## Effective hole mass, effective electron mass and band gap in a set of crystals that contain barium

We consider 9 crystals that contain barium. Their effective hole mass, effective electron mass and band gap were calculated with PySCF 2.15.1 at the PBE level and are listed below. The calculations use structures that had previously been relaxed with PBEsol. The column with the mean atomic mass requires no calculation, since it is determined by the formula alone.

<table>
<tr><th>crystal</th><th>mean atomic mass (u)</th><th>hole mass (mₑ)</th><th>electron mass (mₑ)</th><th>band gap (eV)</th></tr>
<tr><td>BaPb3Te4 (Pm-3m)</td><td>159</td><td>0.11</td><td>0.117</td><td>0.71</td></tr>
<tr><td>BaPbTe2 (P4/mmm)</td><td>150</td><td>0.33</td><td>0.127</td><td>0.85</td></tr>
<tr><td>Ba3PbTe4 (Pm-3m)</td><td>141</td><td>0.31</td><td>0.138</td><td>0.92</td></tr>
<tr><td>BaPb3Se4 (Pm-3m)</td><td>134</td><td>0.12</td><td>0.116</td><td>0.40</td></tr>
<tr><td>BaTe (rock salt)</td><td>132</td><td>0.27</td><td>0.274</td><td>1.36</td></tr>
<tr><td>Cs2BaSnI6 (P4/m)</td><td>128</td><td>0.34</td><td>0.229</td><td>1.40</td></tr>
<tr><td>Ba3PbSe4 (Pm-3m)</td><td>117</td><td>0.20</td><td>0.179</td><td>1.53</td></tr>
<tr><td>Ba4TeSe3 (Pm-3m)</td><td>114</td><td>0.35</td><td>0.336</td><td>1.78</td></tr>
<tr><td>BaSrTiSnO6 (Pmmm)</td><td>49</td><td>1.10</td><td>0.387</td><td>2.52</td></tr>
</table>

The largest effective hole mass is found for BaSrTiSnO6 and the smallest for BaPb3Te4. As the effective hole mass increases, the effective electron mass mostly increases too. BaPbTe2 and BaTe form an exception: with effective hole mass values of 0.33 mₑ and 0.27 mₑ, the effective electron mass of BaPbTe2 (0.127 mₑ) is smaller than that of BaTe (0.274 mₑ).

As is usual for PBE, the calculated band gaps are expected to be smaller than measured values.